### Calculated band gaps: crystals that contain selenium

In VASP 6.6.1, we ran MS2 calculations on 12 crystals that contain selenium. The table holds the resulting band gaps. For the structure relaxation, r2SCAN was used, which is not the method behind the values shown here. The mean atomic mass follows from the formula of each crystal, so it is not a calculated result.

| crystal | band gap (eV) | mean atomic mass (u) |
|---|---|---|
| Mg6Te4SeS (C222) | 2.703 | 64 |
| Mg5Cd2Se7 (Immm) | 0.686 | 64 |
| NaSc2AgTe2Se2 (P4/mmm) | 0.000 | 79 |
| GaAgSe2 (P3m1) | 0.209 | 84 |
| Ge3Te2Se (P-3m1) | 0.330 | 92 |
| CdSe (zinc blende) | 0.909 | 96 |
| Cd4Te2SeS (P3m1) | 0.345 | 102 |
| Cd3TeSe2 (P-3m1) | 0.000 | 104 |
| ZnPbSe2 (I4/mcm) | 0.000 | 108 |
| BiSbSe3 (Immm) | 0.000 | 114 |
| Tl3AsSe2S (Cm) | 0.828 | 125 |
| Pb2SeS (P4/mmm) | 0.378 | 131 |

Averaged over the 4 crystals that contain sulfur, the band gap comes to 1.063 eV. The other crystals average 0.267 eV. In this table, the mean atomic mass and the band gap show no clear relation.